## Calculated Poisson's ratio, Debye temperature and longitudinal speed of sound of crystals of space group C2

The values below are calculated with SevenNet-0+D3(BJ) in SevenNet and cover the Poisson's ratio, Debye temperature and longitudinal speed of sound of 8 crystals of space group C2.

| crystal | Poisson's ratio | elastic Debye temperature (K) | longitudinal speed of sound (km/s) |
|---|---|---|---|
| In4Cu3AgS8 | 0.394 | 206 | 4.1 |
| Ga3AsP2O12 | 0.226 | 361 | 4.4 |
| ZnHg2Se3 | 0.341 | 138 | 2.4 |
| K2GePbO4 | 0.324 | 217 | 3.3 |
| Zn6Te5Se | 0.371 | 177 | 3.5 |
| Al3Ga4As7 | 0.310 | 299 | 4.9 |
| LuScSi2O7 | 0.311 | 530 | 7.0 |
| Ga2In3Sb5 | 0.367 | 155 | 3.2 |

Crystals with a higher Debye temperature tend to have a lower Poisson's ratio, although the trend is not strict. The tendency does not hold for In4Cu3AgS8 and ZnHg2Se3. With a Debye temperature of 206 K, In4Cu3AgS8 exceeds ZnHg2Se3 (138 K) in this respect, but its Poisson's ratio of 0.394 is higher than that of ZnHg2Se3, which is 0.341. The Poisson's ratio ranges from 0.226 for Ga3AsP2O12 to 0.394 for In4Cu3AgS8.